# Band gap and electron affinity for a set of sheets that contain chlorine

For 6 sheets that contain chlorine, the band gap and electron affinity given here were calculated with r2SCAN+D3(BJ), using the unnamed plane-wave code.

```
crystal           form  band gap (eV)  electron affinity (eV)
GaTeCl        3 layers            2.6                    4.22
Zr2TiSnN4Cl4  2 layers            1.8                    5.08
CaCl2O4       2 layers            3.1                    1.82
CuCl2         3 layers            0.7                    6.36
AlCl3         3 layers            6.0                    2.18
NaNbCl6       2 layers            2.6                    5.37
```

Crystals with a larger band gap tend, on the whole, to have a smaller electron affinity. An exception is AlCl3 compared with CaCl2O4: its band gap is larger, 6.0 eV against 3.1 eV, yet its electron affinity, 2.18 eV, is larger than the 1.82 eV of CaCl2O4. Among the crystals listed, CuCl2 has the largest electron affinity, at 6.36 eV, and CaCl2O4 the smallest, at 1.82 eV.